Minimum direct gap, transverse speed of sound and density in crystals of four elements, calculated values

The table lists 16 crystals of four elements. For each crystal it gives the minimum direct gap, transverse speed of sound and density. All values were calculated with PBEsol in VASP 6.6.1.

<table>
<tr><th>crystal</th><th>minimum direct gap (eV)</th><th>transverse speed of sound (km/s)</th><th>density (g/cm³)</th></tr>
<tr><td>Al2B2AsP3 (Amm2)</td><td>0.427</td><td>4.76</td><td>3.107</td></tr>
<tr><td>MgScSe2I (I-4m2)</td><td>1.765</td><td>1.75</td><td>4.066</td></tr>
<tr><td>Mg2ZnCdS4 (C2/m)</td><td>1.234</td><td>3.26</td><td>4.172</td></tr>
<tr><td>MgZn3Se2S2 (R3m)</td><td>1.531</td><td>2.45</td><td>4.243</td></tr>
<tr><td>MgScSe2I (P2/m)</td><td>1.166</td><td>1.73</td><td>4.329</td></tr>
<tr><td>YAl2GaN4 (Cm)</td><td>2.658</td><td>3.56</td><td>4.486</td></tr>
<tr><td>ScZn2Al3O8 (R-3m)</td><td>3.570</td><td>4.55</td><td>4.540</td></tr>
<tr><td>GaInB2N4 (P2/m)</td><td>2.216</td><td>2.95</td><td>4.862</td></tr>
<tr><td>MgCd3Te2Se2 (P3m1)</td><td>0.479</td><td>1.59</td><td>5.199</td></tr>
<tr><td>ScAl2InN4 (P4mm)</td><td>0.712</td><td>5.09</td><td>5.437</td></tr>
<tr><td>AlGaCu2O4 (Pnnm)</td><td>1.502</td><td>3.52</td><td>5.723</td></tr>
<tr><td>Y2ScInN4 (I-4m2)</td><td>0.729</td><td>4.18</td><td>6.206</td></tr>
<tr><td>SiGeSn2O8 (I-4)</td><td>1.612</td><td>3.00</td><td>6.395</td></tr>
<tr><td>Zn3SiGe2N6 (C2/m)</td><td>1.092</td><td>3.98</td><td>6.821</td></tr>
<tr><td>VInCd2O6 (C2/m)</td><td>1.215</td><td>3.05</td><td>6.946</td></tr>
<tr><td>ScGaBi2O6 (R-3)</td><td>2.727</td><td>2.83</td><td>8.240</td></tr>
</table>

In this table, the transverse speed of sound and the minimum direct gap show no clear relation. The mean transverse speed of sound is 1.88 km/s for the 4 crystals that contain selenium. It is 3.73 km/s for the others. ScAl2InN4 has the highest transverse speed of sound in the table, at 5.09 km/s. MgCd3Te2Se2 has the lowest, at 1.59 km/s.